# Results for point defects in crystals that contain selenium: substitution energy and distance to the site's neighbours

This table gathers calculated values of the substitution energy and distance to the site's neighbours for 10 point defects in crystals that contain selenium. All of them come from r2SCAN+D3(BJ) calculations run in VASP.

| crystal | crystal structure | defect | substitution energy (eV) | mean distance to neighbours (Å) |
|---|---|---|---|---|
| WSe2 | P6_3/mmc | Si-doped, cell of 24 atoms | 3.880 | 2.4851 |
| Mg2Al2Se5 | P-3m1 | Sn-doped, cell of 36 atoms | 2.392 | 2.6684 |
| Ga3InSe4 | P3m1 | Bi-doped, cell of 32 atoms | 2.285 | 2.6916 |
| TiSe2 | CdI2 type | Mg-doped, cell of 27 atoms | 2.108 | 2.6462 |
| W2Mo2Se3S5 | P3m1 | Cl-doped, cell of 36 atoms | 1.583 | 2.5380 |
| Ga4TeSe2S | P3m1 | P-doped, cell of 32 atoms | 1.487 | 2.3174 |
| W2TeSe2S | P3m1 | As-doped, cell of 24 atoms | 1.299 | 2.5252 |
| HfSeS | P-6m2 | Te-doped, cell of 24 atoms | 0.935 | 2.8683 |
| Se | P3_121 | Sb-doped, cell of 27 atoms | 0.233 | 2.6272 |
| InSe | P6_3/mmc | Ga-doped, cell of 32 atoms | 0.102 | 2.5254 |

Within this set of crystals, the distance to the site's neighbours does not depend on the substitution energy in any evident manner. Looking at the distance to the site's neighbours column, Te-doped HfSeS stands at the top with 2.8683 Å, whereas P-doped Ga4TeSe2S, at 2.3174 Å, has the smallest distance to the site's neighbours of the table.

The defect energies are for neutral defects, where atoms are exchanged with the pure elements.